Results on volume per atom, density of states near the Fermi level, formation energy and density for crystals of space group Amm2

The table below lists the volume per atom, density of states near the Fermi level, formation energy and density of 7 crystals of space group Amm2, as calculated with AM05 in VASP 6.6.1.

```
crystal,volume per atom (Å³),DOS within 0.2 eV of the Fermi level (states/eV per atom),formation energy (eV/atom),density (g/cm³)
Mo2Si3Ge,13.577,0.09,-0.541,7.110
W2Si3Ge,13.635,0.10,-0.369,10.647
Ta2Si3Ge,14.692,0.28,-0.475,9.772
Al3NiCuRh,12.614,0.33,-0.666,6.716
Al3NiCuRu,12.597,0.41,-0.556,6.684
TaRe2WP4,14.211,0.49,-0.467,12.577
NbAl2CoNi2,12.547,0.58,-0.413,7.129
```

On the whole, density and formation energy move in the same direction across the table, although individual crystals depart from this. Ta2Si3Ge and NbAl2CoNi2 form an exception: the higher density belongs to Ta2Si3Ge (9.772 g/cm³, compared with 7.129 g/cm³), whereas its formation energy (-0.475 eV/atom) is lower than that of NbAl2CoNi2 (-0.413 eV/atom). At the upper end of the range, TaRe2WP4 reaches a density of 12.577 g/cm³. At the lower end stands Al3NiCuRu, with 6.684 g/cm³. Although the density of Mo2Si3Ge (7.110 g/cm³) is close to that of NbAl2CoNi2 (7.129 g/cm³), their formation energies differ markedly, at -0.541 eV/atom and -0.413 eV/atom.